# Calculated work function and density of states near the Fermi level of films with (110) faces

For this report I calculated the work function and density of states near the Fermi level of 13 films with (110) faces, using optB86b-vdW in VASP, and the results are gathered in the table below. The crystal structures had already been relaxed with PBEsol before these calculations were done.

```
crystal         crystal structure                     film  work function (eV)  DOS within 0.2 eV of the Fermi level (states/eV per atom)
AlCoCu(110)          half-Heusler                    3.9 Å                 4.5                                                      1.012
MgAu(110)               CsCl type                    9.2 Å                 4.2                                                      0.349
NiGe(110)                    Pnma                    7.2 Å                 4.6                                                      0.554
ReTe2(110)                   Pa-3                    9.2 Å                 4.7                                                      0.713
Hf(110)                       fcc                   18.7 Å                 3.5                                                      1.395
InPd(110)               CsCl type                   11.5 Å                 4.7                                                      0.433
YAuPb(110)                      –  10 Å, Au at the surface                 3.9                                                      0.511
MnCo(110)               CsCl type                    7.9 Å                 4.9                                                      1.202
Y2CdAuPb2(110)                  –  10 Å, Cd at the surface                 4.3                                                      0.673
LiBi(110)                  P4/mmm                   16.5 Å                 3.9                                                      0.297
Y2AuIrPb2(110)                  –  10 Å, Ir at the surface                 3.7                                                      0.590
Y2AuHgPb2(110)                  –  10 Å, Hg at the surface                 4.4                                                      0.668
Ti2TaAl3(110)                Pmmm                    6.9 Å                 4.6                                                      1.022
```

Of the crystals in the table, MnCo(110) has the largest work function (4.9 eV) and Hf(110) has the smallest work function (3.5 eV). In this table there is no clear relationship between the density of states near the Fermi level and the work function.